# Computed effective hole mass and band gap for a set of crystals of two elements

For 7 crystals of two elements, the effective hole mass and band gap were determined by calculation. The method was PBEsol and the code was PySCF 2.15.1. The geometries used here were obtained from earlier relaxations with r2SCAN. The mean atomic mass listed in the table is obtained from the composition alone and not from the calculations.

```
crystal     structure  hole mass (mₑ)  band gap (eV)  mean atomic mass (u)
Li2O     antifluorite            1.30            5.1                  9.96
PbCl2            Pnma            1.95            3.7                 92.70
GeC            P6_3mc            0.47            2.2                 42.32
SnC7            P-43m            0.36            1.6                 25.35
PbTe         P6_3/mmc            0.15            0.8                167.40
AgCl        rock salt            0.67            0.6                 71.66
SiSn      zinc blende            0.10            0.5                 73.40
```

Of the crystals considered, PbCl2 has the largest effective hole mass, at 1.95 mₑ, whereas SiSn has the smallest, at 0.10 mₑ. In broad terms, the effective hole mass tends to be larger where the band gap is larger. Comparing SnC7 with AgCl illustrates a departure from the trend. With a band gap of 1.6 eV against 0.6 eV, SnC7 might be expected to follow the pattern, yet its effective hole mass of 0.36 mₑ is smaller than the 0.67 mₑ found for AgCl.